Calculated with PBE in VASP, the distance to the site's neighbours, maximum atomic spin moment and maximum gap near the Fermi level of 11 point defects in crystals that contain oxygen are collected in the table below.

\begin{tabular}{lrrrrr}
\hline
crystal & crystal structure & defect & mean distance to neighbours (Å) & max. spin moment of an atom (μB) & max. gap near the Fermi level (eV) \\
\hline
MgZnO2 & R-3m & 25\% Au, −1.5\% biaxial strain in the (0001) plane & 2.315 & 0.47 & 0.341 \\
BiFeO3 & R3c & Co-doped, cell of 30 atoms & 2.058 & 3.70 & 0.343 \\
SnP2O7 & P-1 & As-doped, cell of 40 atoms & 2.280 & 0.42 & 1.217 \\
AlGaO3 & Cm & 16.7\% N & 1.921 & 0.56 & 1.898 \\
BiSbO4 & C2/c & 16.7\% Pb & 2.305 & 0.23 & 1.948 \\
ZnGeO3 & R-3 & 25\% Ga & 2.005 & 0.12 & 2.038 \\
ZrHf3O8 & Pmm2 & N-doped, cell of 24 atoms & 2.084 & 0.43 & 2.936 \\
Zr3HfO8 & Pmm2 & Bi-doped, cell of 24 atoms & 2.221 & 0.16 & 3.105 \\
TiO2 & C2 & 25\% Al & 1.766 & 0.38 & 3.175 \\
Zr2HfTiO8 & I-42m & Y-doped, cell of 24 atoms & 2.255 & 0.09 & 3.325 \\
Al2O3 & R-3c & Cd-doped, cell of 40 atoms & 2.191 & 0.10 & 4.716 \\
\hline
\end{tabular}

Of all entries, Co-doped BiFeO3 has the largest maximum atomic spin moment, at 3.70 μB, and Y-doped Zr2HfTiO8 the smallest, at 0.09 μB. In most cases, the crystals whose maximum atomic spin moment is larger have a smaller maximum gap near the Fermi level. TiO2 with 25% Al and ZnGeO3 with 25% Ga go against this tendency. The maximum atomic spin moment of TiO2 with 25% Al is larger (0.38 μB against 0.12 μB), but its maximum gap near the Fermi level is larger (3.175 eV against 2.038 eV). N-doped ZrHf3O8 and BiSbO4 with 16.7% Pb also run against the trend. With 0.43 μB against 0.23 μB, N-doped ZrHf3O8 has the larger maximum atomic spin moment, but its maximum gap near the Fermi level of 2.936 eV is larger than the 1.948 eV found for BiSbO4 with 16.7% Pb.